Below are the minimum direct gap and maximum zone-centre phonon frequency without LO shift of 12 crystals that contain scandium. They come from PBE calculations in VASP 6.6.1. The mean atomic mass follows directly from the composition. It is not computed.

| crystal | structure | mean atomic mass (u) | minimum direct gap (eV) | max. phonon at Γ, no LO shift (cm⁻¹) |
|---|---|---|---|---|
| Li2ScAlO4 | P-3m1 | 18.73 | 3.466 | 925.83 |
| LiScF4 | R-3m | 21.31 | 5.886 | 479.89 |
| ScAlO3 | R32 | 23.99 | 4.470 | 660.68 |
| Sc2TiGeO7 | Cm | 29.31 | 4.060 | 907.87 |
| RbScF4 | P4/mbm | 34.40 | 6.053 | 572.49 |
| Sc3In2N5 | Immm | 43.45 | 1.130 | 585.16 |
| ScAlAg2O4 | P-3m1 | 43.96 | 2.211 | 684.36 |
| La2ScAlO6 | R-3 | 44.58 | 4.328 | 693.16 |
| ScTaN2F2 | P-4m2 | 48.65 | 2.658 | 607.47 |
| KScPBr | R3m | 48.73 | 2.160 | 294.62 |
| La2LuScO6 | P4/mmm | 59.37 | 2.323 | 741.78 |
| ScPb2SbO6 | Fm-3m | 67.71 | 2.655 | 762.32 |

Maximum zone-centre phonon frequency without LO shift and mean atomic mass vary without a clear pattern across the table. The 7 crystals that contain oxygen have a mean maximum zone-centre phonon frequency without LO shift of 768.00 cm⁻¹. The others have a mean of 507.93 cm⁻¹. For maximum zone-centre phonon frequency without LO shift, Li2ScAlO4 stands at the top with 925.83 cm⁻¹. KScPBr stands at the bottom with 294.62 cm⁻¹.